### Outward shift of the neighbours and defect formation energy of point defects in crystals that contain ruthenium

We calculate the outward shift of the neighbours and defect formation energy of 12 point defects in crystals that contain ruthenium with PET-OMat-S, running UPET 0.3.1, and collect the results in this table.

```
crystal     crystal structure                                                                        defect  mean outward shift of neighbours (Å)  defect formation energy (eV)
GdPdRuSi2               I-4m2                                           Si-on-Pd antisite, cell of 25 atoms                                  0.04                          1.83
TiIr2RuO8                Pmmm                             Ru-on-Ir antisite (site 2 of 2), cell of 24 atoms                                 -0.01                         -0.82
ScTaRu2Si2             Pmn2_1                             Ta-on-Ru antisite (site 1 of 2), cell of 24 atoms                                  0.14                          1.58
RuSb2                    Pnnm  Ru-on-Sb antisite, +0.8% biaxial strain in the (001) plane, cell of 24 atoms                                 -0.17                          2.71
Ru3OsB8                  Amm2                              B-on-Ru antisite (site 2 of 2), cell of 36 atoms                                 -0.07                          3.92
ThRu2                I4_1/amd    Ru-on-Th antisite, +1% biaxial strain in the (001) plane, cell of 24 atoms                                 -0.11                          2.75
CoRuMo2                P4/mmm                                           Ru-on-Co antisite, cell of 32 atoms                                  0.04                          0.00
FeRuS4                   P2/m  Fe-on-Ru antisite, +1.5% biaxial strain in the (010) plane, cell of 24 atoms                                 -0.06                          0.01
Al2CoRu               Heusler                                           Al-on-Ru antisite, cell of 32 atoms                                  0.08                          1.05
MnRu3                P6_3/mmc                                           Ru-on-Mn antisite, cell of 24 atoms                                  0.02                          0.11
CaRu2Ge2               I4/mmm                                           Ca-on-Ru antisite, cell of 25 atoms                                  0.24                          1.86
NiRuGe4                  R-3m                                           Ge-on-Ni antisite, cell of 24 atoms                                  0.17                          1.47
```

Across these crystals, the defect formation energy and the outward shift of the neighbours do not relate in any obvious pattern. The outward shift of the neighbours ranges from -0.17 Å for the Ru-on-Sb antisite in RuSb2 to 0.24 Å for the Ca-on-Ru antisite in CaRu2Ge2.

The data set treats every defect as neutral and takes the pure elements as the source and sink of exchanged atoms.